**A table of crystals of three elements with elastic constant C33, Young's modulus and volume per atom**

Here are 8 crystals of three elements. We calculated their elastic constant C33, Young's modulus and volume per atom with LDA, using SIESTA 5.4.2.

```
crystal,structure,C33 (GPa),Young's modulus (GPa),volume per atom (Å³)
TiVN2,P-3m1,667,504.1,8.9
ZrMoN2,P-3m1,742,490.5,10.7
Ga2SbAs,P-4m2,96,91.0,25.3
CsCd4P3,R-3m,85,68.7,24.1
KLiSe,P4/nmm,50,46.9,22.5
Mg5TeSe4,I-4m2,61,43.7,27.0
Mg2SeS,P3m1,69,42.8,24.1
Mg3Te2Se,P3m1,67,36.3,30.5
```

Which crystal has the highest Young's modulus? That's TiVN2, at 504.1 GPa. The lowest belongs to Mg3Te2Se, at 36.3 GPa. Put the Young's modulus next to the elastic constant C33. Mostly, when one goes up, so does the other. But look at KLiSe and Mg2SeS. KLiSe has the higher Young's modulus, 46.9 GPa against 42.8 GPa. Yet its elastic constant C33 is lower: 50 GPa against 69 GPa.